Calculated band gap and electron affinity of films that contain sulfur

Here we have 11 films that contain sulfur. For each one, the band gap and electron affinity were calculated with revTPSS in VASP. Before these calculations, the crystal structures had been relaxed. The method for that was r2SCAN.

| crystal | crystal structure | film | band gap (eV) | electron affinity (eV) |
|---|---|---|---|---|
| TiSnS4(110) | Imma | 10.0 Å | 0.97 | 5.3 |
| CdHgS2(110) | Pmn2_1 | 14.6 Å | 1.03 | 4.7 |
| Cd3Se2S(010) | Cmc2_1 | 11.0 Å | 1.43 | 4.4 |
| Cd2SeS(100) | Pmn2_1 | 8.6 Å | 1.70 | 4.2 |
| Pb5SeS4(100) | C2/m | 6.2 Å | 0.78 | 3.9 |
| Pb3Se2S(001) | Immm | 12.8 Å | 1.03 | 3.7 |
| BPS4(100) | I-4 | 13.2 Å | 2.32 | 3.3 |
| Mg4Se3S(11-20) | P-6m2 | 11.1 Å | 2.55 | 2.9 |
| PbS(001) | rock salt | 6.0 Å | 1.84 | 2.7 |
| PbSO3(010) | P2_1/m | 5.3 Å | 3.56 | 2.6 |
| CsCSN(100) | Pnma | 11.9 Å | 4.52 | 1.1 |

In the table, TiSnS4(110) has the largest electron affinity. That value is 5.3 eV. At the other end sits CsCSN(100), with 1.1 eV. Now compare the band gap with the electron affinity. Crystals whose band gap is larger mostly have a smaller electron affinity. This is a tendency, not a strict rule.

Compare CdHgS2(110) with Pb5SeS4(100). The band gap is 1.03 eV for CdHgS2(110) and 0.78 eV for Pb5SeS4(100). The electron affinity is 4.7 eV for CdHgS2(110) and 3.9 eV for Pb5SeS4(100). So here the trend breaks, since the electron affinity of CdHgS2(110) is larger. Now split the table. 3 crystals contain cadmium. Their mean electron affinity is 4.4 eV. The others average 3.2 eV.